# Surface energy and mean nearest-neighbour distance of films that contain tellurium

The following table gathers 13 films that contain tellurium, together with their surface energy and mean nearest-neighbour distance as calculated at the PET-OMat-S level in UPET 0.3.1.

```
crystal           crystal structure    film  surface energy (J/m²)  mean nearest-neighbour distance (Å)
KNdTe2(11-20)                  R-3m   4.6 Å                    0.3                                3.160
Pb3Te2Se(10-10)               P-3m1   3.9 Å                    0.4                                2.947
MgTe(001)                 rock salt  14.9 Å                    0.2                                2.917
NbTe4(110)                   P4/mcc  14.0 Å                    0.1                                2.866
Sb2Te2Se(010)                    Pm  14.7 Å                    0.3                                2.837
MnTe(11-20)               NiAs type   4.2 Å                    0.2                                2.787
ZnCdHgTe3(100)                 Imm2   9.0 Å                    0.2                                2.735
PdTe(10-10)               NiAs type   3.6 Å                    0.3                                2.729
Cd2TeSe(11-20)                 P3m1   6.7 Å                    0.2                                2.685
ZnCd3Te2Se2(010)                 Cm   4.4 Å                    0.2                                2.573
FeNiTe2(11-20)                P-3m1   7.8 Å                    0.2                                2.542
Zn6TeSe3S2(100)                  C2  17.9 Å                    0.4                                2.401
TeO2(001)                P2_12_12_1  17.6 Å                    0.4                                1.892
```

As for the mean nearest-neighbour distance, the two ends of the range are marked by KNdTe2(11-20) with 3.160 Å and by TeO2(001) with 1.892 Å. For this set of crystals, the surface energy neither rises nor falls in any recognisable way with the mean nearest-neighbour distance. Although the mean nearest-neighbour distance of NbTe4(110) (2.866 Å) is close to that of Sb2Te2Se(010) (2.837 Å), the surface energy is 0.1 J/m² for NbTe4(110) and 0.3 J/m² for Sb2Te2Se(010).